### Table of maximum atomic spin moments for crystals of space group Cmmm

For 6 crystals of space group Cmmm, we calculated the maximum atomic spin moments with r2SCAN+rVV10 in the unnamed plane-wave code, and the results are collected below. Before these calculations, all structures had been relaxed using PBEsol. Unlike the other columns, the mean atomic mass comes straight from the formula rather than from the calculations.

| crystal | max. spin moment of an atom (μB) | mean atomic mass (u) |
|---|---|---|
| Li2CoCl4 | 2.58 | 31 |
| Li2NiCl4 | 1.59 | 31 |
| MnFeNi6 | 3.50 | 58 |
| Li2MnCl4 | 4.41 | 30 |
| VBiSe4 | 1.28 | 96 |
| Li2FeCl4 | 3.52 | 30 |

The maximum atomic spin moment ranges from 1.28 μB for VBiSe4 up to 4.41 μB for Li2MnCl4. Crystals with a larger maximum atomic spin moment mostly show a lower mean atomic mass, with some exceptions.

This does not hold for MnFeNi6 and Li2NiCl4. The maximum atomic spin moment of MnFeNi6 is larger (3.50 μB against 1.59 μB), but its mean atomic mass of 58 u is higher than the 31 u of Li2NiCl4. The maximum atomic spin moment of MnFeNi6 and of Li2FeCl4 is nearly identical, at 3.50 μB and 3.52 μB, yet the mean atomic mass is 58 u for MnFeNi6 and 30 u for Li2FeCl4.